The effective electron mass, mean nearest-neighbour distance and band gap of crystals of space group Cmcm

Below, the effective electron mass, mean nearest-neighbour distance and band gap of 6 crystals of space group Cmcm are shown. These values were obtained from LDA calculations in SIESTA. No calculation gives the mean atomic mass. It is read from the formula.

| crystal | electron mass (mₑ) | mean nearest-neighbour distance (Å) | band gap (eV) | mean atomic mass (u) |
|---|---|---|---|---|
| MgS | 0.47 | 2.5344 | 2.34 | 28 |
| InI | 0.17 | 3.1901 | 0.84 | 121 |
| Pb3SO6 | 0.69 | 1.8908 | 2.25 | 75 |
| BaSO4 | 0.49 | 1.6861 | 5.66 | 39 |
| LiBiSCl2 | 0.41 | 2.5105 | 2.30 | 64 |
| K2SiO3 | 0.43 | 2.0144 | 4.62 | 26 |

In most cases, a higher mean atomic mass goes with a smaller band gap. Exceptions may occur. One exception is BaSO4 compared with MgS: BaSO4 has the higher mean atomic mass of the two (39 u against 28 u), yet its band gap is larger (5.66 eV against 2.34 eV). Of all entries, the band gap of BaSO4 is largest (5.66 eV). That of InI is smallest (0.84 eV).